The table lists the density, electron mean free path at 300 K and volume per atom of 11 crystals of space group P-62m, calculated with r2SCAN in the unnamed code. The column of mean atomic mass is derived from the chemical formula alone.

| crystal | density (g/cm³) | electron mean free path at 300 K (nm) | mean atomic mass (u) | volume per atom (Å³) |
|---|---|---|---|---|
| NiRu2 | 11.46 | 3.03 | 86.94 | 12.6 |
| TiTaSi | 9.09 | 3.16 | 85.63 | 15.6 |
| ScRuGe | 7.51 | 3.86 | 72.89 | 16.1 |
| Zr3Al3NiCu2 | 6.13 | 4.85 | 60.04 | 16.3 |
| Ti6Si2Ge | 4.84 | 5.74 | 46.22 | 15.9 |
| ZrTiSi | 5.26 | 6.90 | 55.73 | 17.6 |
| HfTiSi | 8.23 | 8.70 | 84.81 | 17.1 |
| Al2Pd | 5.93 | 8.72 | 53.46 | 15.0 |
| Al2Ni | 4.76 | 10.31 | 37.55 | 13.1 |
| Sc3Al3Ga2Ir | 5.75 | 10.33 | 60.83 | 17.6 |
| VN | 5.87 | 11.61 | 32.47 | 9.2 |

Of the crystals listed, VN has the longest electron mean free path at 300 K, at 11.61 nm, and NiRu2 the shortest, at 3.03 nm. On the whole, the mean atomic mass is lower where the electron mean free path at 300 K is longer, although the tendency is not strict. The tendency does not hold for Sc3Al3Ga2Ir compared with Ti6Si2Ge. With electron mean free path at 300 K values of 10.33 nm and 5.74 nm, their mean atomic masses are 60.83 u and 46.22 u, so the mean atomic mass of Sc3Al3Ga2Ir is higher.